Calculations with MACE-MPA-0+D3(BJ) in MACE give the Poisson's ratio and minimum optical phonon frequency of the 6 crystals that contain aluminium listed in the table below. The mean atomic mass needs no calculation of this kind, since the formula determines it.

```
crystal      structure  mean atomic mass (u)  Poisson's ratio  min. optical phonon at Γ (cm⁻¹)
AlGa2In2Sb5        R3m                   100            0.314                             26.8
LaAl2BiO6        P-3m1                    50            0.414                             70.1
AlInO3             R3c                    38            0.267                            140.2
Zn2AlGa3O8        R-3m                    35            0.309                            120.5
Al4GeO8           C2/m                    24            0.263                            158.8
ZnAl6SiN8           Pm                    23            0.258                            126.4
```

Of all the crystals in the table, LaAl2BiO6 has the highest Poisson's ratio, 0.414, and ZnAl6SiN8 the lowest, 0.258. On the whole, the Poisson's ratio is higher where the mean atomic mass is higher. This is a tendency, not a strict law. The tendency does not hold for AlGa2In2Sb5 and LaAl2BiO6. Here the crystal with the higher mean atomic mass, AlGa2In2Sb5 (100 u against 50 u), has the lower Poisson's ratio: 0.314 against 0.414.

It should be kept in mind that such calculations say nothing about whether each of these crystals can actually be made. Some of them exist only on paper.